**Table of density of states near the Fermi level, surface energy, work function and mean nearest-neighbour distance for films that contain titanium**

The table lists the density of states near the Fermi level, surface energy, work function and mean nearest-neighbour distance of 12 films that contain titanium, calculated with PBEsol in GPAW.

```
crystal           crystal structure    film  DOS within 0.2 eV of the Fermi level (states/eV per atom)  surface energy (J/m²)  work function (eV)  mean nearest-neighbour distance (Å)
TiNb(100)                      Cmmm   9.7 Å                                                        1.4                  2.159               3.542                                 2.72
TiNbGe2(010)                   Cmmm   4.7 Å                                                        0.7                  1.146               3.845                                 2.61
TiTa2Si3Ge3(001)                 C2   6.7 Å                                                        1.0                  2.360               4.335                                 2.60
TiNbSi2(010)                   Cmmm   6.7 Å                                                        0.8                  1.509               3.922                                 2.57
TiMoSi2(100)                 P2_1/m   9.7 Å                                                        0.7                  1.850               4.008                                 2.50
TiPtSi2(010)                 Pmn2_1   5.5 Å                                                        0.8                  1.840               4.152                                 2.49
TiSi2(010)                     Fddd   4.1 Å                                                        0.7                  2.170               4.459                                 2.46
TiTaSi4(110)                   C2/m   3.4 Å                                                        0.8                  2.222               3.910                                 2.44
TiIrSi2(010)                 Pmc2_1  13.9 Å                                                        0.6                  1.821               4.761                                 2.40
TiP(11-20)                 P6_3/mmc   5.2 Å                                                        0.6                  1.945               4.394                                 2.35
Ti2CN(010)                     Pmmn   6.4 Å                                                        0.3                  1.655               3.502                                 2.07
ZrTiMo2C4(010)                 C2/m   7.7 Å                                                        0.6                  3.179               3.842                                 2.07
```

In most cases, a crystal with a larger mean nearest-neighbour distance also has a higher density of states near the Fermi level. Compared with TiPtSi2(010), TiNbGe2(010) has the larger mean nearest-neighbour distance (2.61 Å against 2.49 Å) and still the lower density of states near the Fermi level (0.7 states/eV per atom against 0.8 states/eV per atom).